Computed values of mean nearest-neighbour distance and density for crystals of space group C222 that contain silicon

The table below lists the mean nearest-neighbour distance and density of 8 crystals of space group C222 that contain silicon, as calculated with PET-OMAD-S in UPET 0.3.1. No calculation is needed for the mean atomic mass, which is determined by the formula of each crystal.

| crystal | mean atomic mass (u) | mean nearest-neighbour distance (Å) | density (g/cm³) |
|---|---|---|---|
| ZrTi2MoSi8 | 42.3 | 2.53 | 4.9 |
| ZrTi3Si8 | 38.3 | 2.54 | 4.4 |
| Ta2VSi6 | 64.6 | 2.52 | 7.8 |
| TiTa2Si6 | 64.3 | 2.54 | 7.5 |
| NbW2Si6 | 69.9 | 2.55 | 8.5 |
| Si2GeO6 | 25.0 | 1.63 | 2.8 |
| ZrSi2O6 | 27.0 | 1.66 | 2.6 |
| Si2Ge3Pb | 80.2 | 2.46 | 5.5 |

As a rule, though not without exceptions, the density is higher for those crystals whose mean nearest-neighbour distance is larger. The trend does not hold for ZrTi3Si8 and Ta2VSi6: although ZrTi3Si8 has the larger mean nearest-neighbour distance of the two (2.54 Å against 2.52 Å), its density of 4.4 g/cm³ is lower than the 7.8 g/cm³ of Ta2VSi6.